### Band gap and mean nearest-neighbour distance of single layers that contain iodine from calculation

Using VASP 6.6.1 with PBEsol, we calculated the band gap and mean nearest-neighbour distance of 10 single layers that contain iodine, and the results are collected in the table.

```
crystal     band gap (eV)  mean nearest-neighbour distance (Å)
IrAsI               0.000                                2.545
AsI3                2.230                                2.845
PdPtAsI             0.000                                2.537
SbI3                2.170                                3.012
Fe2AsI              0.000                                2.469
MnICl               0.886                                2.649
La2C2IBr            0.000                                2.313
ZnSnI6              0.914                                2.818
BiI3                2.567                                3.072
ZrHfSb2ICl          0.000                                2.717
```

As a rule, though not always, the entries with a larger band gap also show a larger mean nearest-neighbour distance. For AsI3 (band gap 2.230 eV, mean nearest-neighbour distance 2.845 Å) and SbI3 (band gap 2.170 eV, mean nearest-neighbour distance 3.012 Å), the tendency fails: the larger band gap belongs to AsI3, yet its mean nearest-neighbour distance is smaller.